### Results for crystals that contain yttrium: Young's modulus, transverse speed of sound and minimum direct gap

This section turns to 6 crystals that contain yttrium, whose Young's modulus, transverse speed of sound and minimum direct gap were computed with PBEsol as implemented in VASP 6.6.1 and are listed in the table that follows.

```json
[
  {"crystal": "YSc2GaN4", "structure": "I4/mmm", "Young's modulus (GPa)": 303.79, "transverse speed of sound (km/s)": 4.76, "minimum direct gap (eV)": 0.42},
  {"crystal": "Y2ScInN4", "structure": "Cm", "Young's modulus (GPa)": 261.40, "transverse speed of sound (km/s)": 4.10, "minimum direct gap (eV)": 1.29},
  {"crystal": "YScIn2N4", "structure": "P2/m", "Young's modulus (GPa)": 249.35, "transverse speed of sound (km/s)": 3.77, "minimum direct gap (eV)": 2.11},
  {"crystal": "YIn5N6", "structure": "P-3m1", "Young's modulus (GPa)": 249.21, "transverse speed of sound (km/s)": 3.50, "minimum direct gap (eV)": 0.46},
  {"crystal": "Y2Si2O7", "structure": "C2/m", "Young's modulus (GPa)": 157.00, "transverse speed of sound (km/s)": 3.84, "minimum direct gap (eV)": 4.82},
  {"crystal": "Y2S3", "structure": "P-3m1", "Young's modulus (GPa)": 50.46, "transverse speed of sound (km/s)": 2.13, "minimum direct gap (eV)": 1.92}
]
```

In most cases, a crystal whose Young's modulus is higher than that of another also has the higher transverse speed of sound of the two, though some pairs depart from this pattern. The comparison between YScIn2N4 and Y2Si2O7 does not fit this picture. The Young's modulus of YScIn2N4 is 249.35 GPa, higher than the 157.00 GPa of Y2Si2O7, but the transverse speed of sound of YScIn2N4 is lower, at 3.77 km/s compared with 3.84 km/s.